Computed surface energy and mean nearest-neighbour distance for a set of films with (11-20) faces

Here the calculated surface energy and mean nearest-neighbour distance are shown for 18 films with (11-20) faces. The values come from PET-OMAD-S calculations carried out in UPET.

```
crystal             crystal structure    film  surface energy (J/m²)  mean nearest-neighbour distance (Å)
MgCd3Te2S2(11-20)                 R3m   4.3 Å                  0.252                                2.543
NaBiF4(11-20)                    R-3m   6.0 Å                  0.357                                2.257
GaInSb2(11-20)                    R3m   8.9 Å                  0.431                                2.689
AlGa2In2As5(11-20)                R3m   4.1 Å                  0.511                                2.467
NiS(11-20)                  NiAs type   5.1 Å                  0.524                                2.203
Mg2Sn2As3(11-20)                  R3m   6.1 Å                  0.552                                2.659
SrIn2As2(11-20)              P6_3/mmc   4.3 Å                  0.584                                2.674
CdGeN2(11-20)                    P3m1   9.9 Å                  0.610                                1.908
AlGaInP3(11-20)                  P3m1   4.0 Å                  0.687                                2.331
Ge3C(11-20)                      P3m1   5.4 Å                  0.704                                2.102
In2CO(11-20)                    P-6m2   3.9 Å                  0.787                                2.151
CdPt2Sn(11-20)                  P-6m2   8.3 Å                  1.130                                2.663
InN(11-20)                   wurtzite   5.3 Å                  1.461                                2.089
TiAl(11-20)                   WC type   7.2 Å                  1.702                                2.729
HfSi(11-20)                 NiAs type   9.3 Å                  1.779                                2.643
Ga3AlN4(11-20)                   P3m1   6.4 Å                  1.923                                1.860
Ti(11-20)                         hcp  10.3 Å                  2.005                                2.771
Ti4Al2CN(11-20)                 P-3m1   4.5 Å                  2.494                                2.176
```

The values in the table do not show any clear tendency linking the mean nearest-neighbour distance with the surface energy. The 3 crystals that contain titanium have a mean surface energy of 2.067 J/m², against 0.819 J/m² for the rest. At 2.494 J/m², the surface energy of Ti4Al2CN(11-20) is the highest in this set, while MgCd3Te2S2(11-20) has the lowest surface energy, 0.252 J/m².